Overview of point defects in crystals that contain aluminium with calculated change in volume per atom, distance to the site's neighbours and maximum gap near the Fermi level

The table lists the change in volume per atom, distance to the site's neighbours and maximum gap near the Fermi level of 12 point defects in crystals that contain aluminium, calculated with PBEsol in VASP.

```
crystal,crystal structure,defect,change in volume (%),mean distance to neighbours (Å),max. gap near the Fermi level (eV)
K2Al2Sb2O7,P-3m1,"Si-doped, cell of 26 atoms",-1.36,1.66,1.2
AlAgO2,P6_3/mmc,"Ga-doped, cell of 32 atoms",1.13,1.98,1.5
ScAlInN3,P3m1,"Zn-doped, cell of 36 atoms",-1.57,2.00,1.0
ScAlIn2O6,R3,25% Zn,-1.79,2.15,2.8
Al4C3,R-3m,"P-doped, +1.5% biaxial strain in the (0001) plane, cell of 28 atoms",2.07,2.27,1.1
AlGaInP3,P3m1,"Zn-doped, cell of 24 atoms",-0.71,2.36,1.1
Al2Ga3As2P3,R3m,"Si-doped, cell of 30 atoms",-0.26,2.37,1.2
Sc2Al3InN6,P31m,"Ge-doped, cell of 36 atoms",4.44,2.41,1.1
AlIn2N3,P3m1,"S-doped, cell of 36 atoms",3.46,2.48,0.2
Al3BAs4,Amm2,"Si-doped, cell of 32 atoms",2.46,2.48,0.3
AlInAs2,Cm,"Ti-doped, cell of 24 atoms",-1.13,2.48,0.8
Al2InP3,P3m1,"Sn-doped, −2.4% biaxial strain in the (0001) plane, cell of 24 atoms",0.49,2.50,0.9
```

Crystals with a larger maximum gap near the Fermi level mostly have a smaller distance to the site's neighbours. Counter to this tendency, the distance to the site's neighbours of Si-doped Al2Ga3As2P3 (2.37 Å) is larger than that of Zn-doped ScAlInN3 (2.00 Å), even though the maximum gap near the Fermi level of Si-doped Al2Ga3As2P3 is larger (1.2 eV vs 1.0 eV). Another exception involves ScAlIn2O6 with 25% Zn and Si-doped K2Al2Sb2O7. The maximum gap near the Fermi level of ScAlIn2O6 with 25% Zn is larger than that of Si-doped K2Al2Sb2O7, at 2.8 eV versus 1.2 eV, but its distance to the site's neighbours of 2.15 Å is larger than the 1.66 Å of Si-doped K2Al2Sb2O7. The distance to the site's neighbours ranges from 1.66 Å for Si-doped K2Al2Sb2O7 to 2.50 Å for Sn-doped Al2InP3. The 3 crystals that contain oxygen have a mean distance to the site's neighbours of 1.93 Å, the others a mean of 2.37 Å.